Calculated formation energy, mean nearest-neighbour distance and maximum atomic spin moment for crystals of space group P3m1

Here are formation energy, mean nearest-neighbour distance and maximum atomic spin moment for 6 crystals of space group P3m1. None of these are measured. They were calculated with PBE in GPAW. Note on the mass column: it is taken from the formula, not from the calculations.

```
crystal   formation energy (eV/atom)  mean atomic mass (u)  mean nearest-neighbour distance (Å)  max. spin moment of an atom (μB)
FeCuSe2                        -0.10                 69.33                                 2.39                              3.08
Fe2NiCu                         0.08                 58.48                                 2.51                              2.54
CoCuPd                          0.09                 76.30                                 2.57                              1.83
MnCdS2                         -0.57                 57.87                                 2.47                              4.26
CoCuAgIr                        0.18                105.64                                 2.59                              1.87
Cu3Pt2Ir                        0.01                128.84                                 2.64                              0.40
```

The mean nearest-neighbour distance ranges from 2.39 Å for FeCuSe2 to 2.64 Å for Cu3Pt2Ir. Mean nearest-neighbour distance and maximum atomic spin moment tend to move in opposite directions. Where the mean nearest-neighbour distance is larger, the maximum atomic spin moment is usually smaller. MnCdS2 and FeCuSe2 are one exception. The mean nearest-neighbour distance of MnCdS2 is larger (2.47 Å against 2.39 Å). But its maximum atomic spin moment is larger (4.26 μB against 3.08 μB).